**Table of ionisation energy, mean nearest-neighbour distance and layer spacing: sheets that contain gallium**

We calculated the ionisation energy, mean nearest-neighbour distance and layer spacing of 8 sheets that contain gallium with rev-vdW-DF2, using VASP. The results are collected in the table.

\begin{tabular}{lrrrr}
\hline
crystal & form & ionisation energy (eV) & mean nearest-neighbour distance (Å) & layer spacing (Å) \\
\hline
GaInS3 & 2 layers & 6.86 & 2.349 & 9.595 \\
GaTe & 3 layers & 4.93 & 2.571 & 8.400 \\
Ga3In3Se4S2 & 2 layers & 5.86 & 2.497 & 8.186 \\
GaBi2SbTe6 & 2 layers & 5.17 & 2.914 & 10.299 \\
GaSBr & 2 layers & 6.56 & 2.463 & 7.739 \\
Ga2Se5 & 2 layers & 5.45 & 2.447 & 6.162 \\
GaSe & 4 layers & 5.37 & 2.469 & 8.052 \\
GaS & turned 180°, S over Ga & 6.15 & 2.348 & 7.808 \\
\hline
\end{tabular}

- If one sorts the crystals by ionisation energy, the mean nearest-neighbour distance mostly moves the other way: a higher ionisation energy tends to come with a smaller mean nearest-neighbour distance.
- One exception is GaInS3. Its ionisation energy is higher than that of GaS (6.86 eV against 6.15 eV), and still its mean nearest-neighbour distance, at 2.349 Å, is larger than that of GaS, at 2.348 Å.
- The ionisation energy ranges from 4.93 eV for GaTe to 6.86 eV for GaInS3.